### Table of defect formation energy, gap between filled and empty levels and outward shift of the neighbours for point defects in crystals that contain niobium

I calculated the defect formation energy, gap between filled and empty levels and outward shift of the neighbours of 7 point defects in crystals that contain niobium with r2SCAN in the unnamed plane-wave code, and the table below lists the results.

| crystal | crystal structure | defect | defect formation energy (eV) | gap between filled and empty levels (eV) | mean outward shift of neighbours (Å) |
|---|---|---|---|---|---|
| Ta2NbN3 | R32 | N vacancy, cell of 23 atoms | 5.081 | 0.00 | 0.012 |
| Ta3NbN4O4 | Cm | N vacancy (next to 2 Ta), cell of 35 atoms | 3.894 | 0.00 | 0.045 |
| KLi4NbO5 | P-1 | Li-on-Nb antisite, cell of 44 atoms | 12.645 | 0.38 | 0.013 |
| NbVO5 | Cm | O vacancy (next to 1 Nb and 2 V), cell of 27 atoms | 2.362 | 0.39 | −0.025 |
| NbReMoS6 | – | S vacancy (next to 2 Nb and 1 Re), sheet, cell of 26 atoms | 2.750 | 0.92 | −0.001 |
| Ba3Nb2ZnO9 | P-3m1 | O vacancy (next to 1 Nb and 1 Zn), cell of 29 atoms | 5.864 | 1.10 | −0.273 |
| K3Ta2NbO9 | P4/mmm | Nb-on-Ta antisite, cell of 30 atoms | 0.764 | 2.02 | 0.002 |

As a rough rule, a larger outward shift of the neighbours comes with a smaller gap between filled and empty levels in these crystals. I note the Nb-on-Ta antisite in K3Ta2NbO9 as an exception. Against the O vacancy in NbVO5, it has the larger outward shift of the neighbours (0.002 Å against −0.025 Å), while its gap between filled and empty levels is larger (2.02 eV against 0.39 eV).

Defect energies are for neutral defects, with atoms exchanged with the pure elements.